Below are the surface energy and mean nearest-neighbour distance of 15 films that contain silicon. All values come from calculations with SevenNet-0 in SevenNet.

```
crystal	crystal structure	film	surface energy (J/m²)	mean nearest-neighbour distance (Å)
ZnSiP2(110)	I-42d	7.6 Å	0.6	2.253
CoAuSi2(110)	Pmc2_1	9.0 Å	0.7	2.316
Si4GeC(010)	Imm2	5.4 Å	0.9	2.117
NiRuSiGe(001)	P2_1/m	12.9 Å	1.0	2.364
LaNi2Si(11-20)	R-3m	4.0 Å	1.1	2.376
LaNi2Si2(100)	I4/mmm	6.1 Å	1.1	2.410
PdSi(001)	P4/nmm	15.1 Å	1.1	2.448
HfSiO4(110)	I4_1/amd	4.7 Å	1.2	1.733
Ni2SiGe(100)	Pmn2_1	8.5 Å	1.3	2.300
SiGeO4(100)	C2/m	13.1 Å	1.6	1.786
TaSi2(0001)	P6_422	6.6 Å	1.7	2.584
Fe2Si(10-10)	P-3m1	13.6 Å	1.7	2.342
HfSiC2(11-20)	P3m1	8.3 Å	1.9	1.908
ZrSi(001)	Pnma	7.9 Å	2.1	2.581
SiO2(0001)	P3_121	5.5 Å	2.2	1.582
```

For these crystals, knowing the mean nearest-neighbour distance says little about the surface energy. Consider NiRuSiGe(001) and Fe2Si(10-10): the mean nearest-neighbour distances are nearly equal, 2.364 Å and 2.342 Å, but the surface energies are 1.0 J/m² and 1.7 J/m².